The table below lists the distance to the site's neighbours and change in volume per atom of 9 point defects in crystals that contain germanium, all calculated with PBE in ABINIT 10.8.3.

```
crystal   crystal structure    defect  mean distance to neighbours (Å)  change in volume (%)
Si9GeC2                P3m1  11.1% As                            2.412                 0.237
Si3Ge                  Cmcm   16.7% P                            2.391                -1.246
Si5GePb2               Cmm2    25% Al                            2.491                -3.725
MoSiGe                 Cmcm     25% W                            2.681                 0.136
SiGe4Sn3               P3m1    25% Sb                            2.679                 7.143
Si5Ge7                 P3m1  14.3% As                            2.467                 1.134
Si11Ge                P-4m2   9.09% B                            2.130                -7.129
Si3Ge5                 P3m1     20% P                            2.353                -2.911
SiGe3O8                C2/m  16.7% Ga                            1.970                 1.169
```

No clear relation between the distance to the site's neighbours and the change in volume per atom was seen in this table. Of the crystals in the table, SiGe4Sn3 with 25% Sb had the largest change in volume per atom (7.143 %) and Si11Ge with 9.09% B the smallest change in volume per atom (-7.129 %). Similar distance to the site's neighbours did not mean similar change in volume per atom here. For MoSiGe with 25% W and SiGe4Sn3 with 25% Sb the distance to the site's neighbours was 2.681 Å and 2.679 Å, while the change in volume per atom was 0.136 % and 7.143 %.